**Table of band gap, ionisation energy and electron affinity for films with (010) faces that contain phosphorus**

Calculations with HSE06@PBE in GPAW 26.7.0 gave the band gap, ionisation energy and electron affinity of the 16 films with (010) faces that contain phosphorus listed here. The crystal structures had been relaxed beforehand with PBE.

| crystal | crystal structure | film | band gap (eV) | ionisation energy (eV) | electron affinity (eV) |
|---|---|---|---|---|---|
| Al2InP2N(010) | – | 12 Å, N at the surface | 1.07 | 5.2 | 4.2 |
| Ga6As5P(010) | Cm | 6.1 Å | 0.97 | 5.5 | 4.5 |
| Ga4As3P(010) | Cm | 6.0 Å | 0.96 | 5.5 | 4.5 |
| Al6SbAs4P(010) | Cm | 12.3 Å | 1.52 | 5.6 | 4.0 |
| AlGaTlP3(010) | Imm2 | 4.0 Å | 2.08 | 5.7 | 3.6 |
| Al4SbAsP2(010) | Cm | 8.1 Å | 1.77 | 5.7 | 3.9 |
| Al5GaAs4P2(010) | Cm | 12.0 Å | 1.73 | 5.7 | 4.0 |
| AlGa2As2P(010) | Imm2 | 4.0 Å | 2.50 | 5.8 | 3.3 |
| Al6As5P(010) | Cm | 12.1 Å | 1.72 | 5.8 | 4.1 |
| Al2GaAs2P(010) | Cm | 6.0 Å | 1.03 | 5.8 | 4.8 |
| Al4As3P(010) | Cm | 10.0 Å | 1.52 | 5.8 | 4.3 |
| Al2SbP(010) | Cm | 4.1 Å | 2.39 | 5.8 | 3.5 |
| GaAlP2(010) | Pmc2_1 | 20.2 Å | 2.08 | 5.9 | 3.8 |
| Ga3In2P5(010) | Cm | 4.0 Å | 2.57 | 5.9 | 3.4 |
| Al2InP3(010) | – | 12 Å, P at the surface | 1.79 | 6.0 | 4.2 |
| Al2GaIn2P5(010) | Cm | 4.0 Å | 2.73 | 6.1 | 3.4 |

The table showed a tendency for crystals of larger electron affinity to have a smaller band gap. Compared with Al6SbAs4P(010), Al2InP3(010) had a larger electron affinity, 4.2 eV against 4.0 eV, but a larger band gap, 1.79 eV against 1.52 eV, contrary to the tendency.